We calculate the density and mean nearest-neighbour distance of 12 crystals of space group P2_1/m that contain oxygen with PET-MAD-S 1.6, using UPET, and collect the values in the table below. The mean atomic mass is given by the formula and is not a calculated result.

```
crystal    mean atomic mass (u)  density (g/cm³)  mean nearest-neighbour distance (Å)
Zr2N2O                       45             5.88                               2.0811
K2HBrO                       35             2.53                               2.0548
KIO3                         43             3.70                               2.0197
BaTiO3                       47             4.35                               1.9728
SrTiO3                       37             3.71                               1.9524
BaSeO3                       53             5.03                               1.9186
PbTiO3                       61             6.57                               1.9175
KBrO3                        33             3.02                               1.8852
BaZrAl2O6                    38             4.52                               1.8668
KClO3                        25             2.38                               1.7501
K2BiPCO7                     37             3.57                               1.6956
CsPH2O4                      29             3.29                               1.4688
```

The density ranges from 2.38 g/cm³ for KClO3 to 6.57 g/cm³ for PbTiO3. In most cases, a crystal with a higher mean atomic mass also has a higher density.

K2HBrO and CsPH2O4 go against this tendency: K2HBrO has the higher mean atomic mass (35 u against 29 u), yet its density is lower (2.53 g/cm³ against 3.29 g/cm³). Heavier atoms alone would make K2HBrO denser than CsPH2O4. The larger room they take up, 23.0 Å³ per atom compared with 14.5 Å³, reverses this and makes K2HBrO the less dense of the two. The density increases steadily along KClO3 2.38 g/cm³, KBrO3 3.02 g/cm³, KIO3 3.70 g/cm³, where one element moves down its group of the periodic table. Splitting the table, we find a mean density of 3.04 g/cm³ for the 5 crystals that contain potassium and of 4.76 g/cm³ for the rest.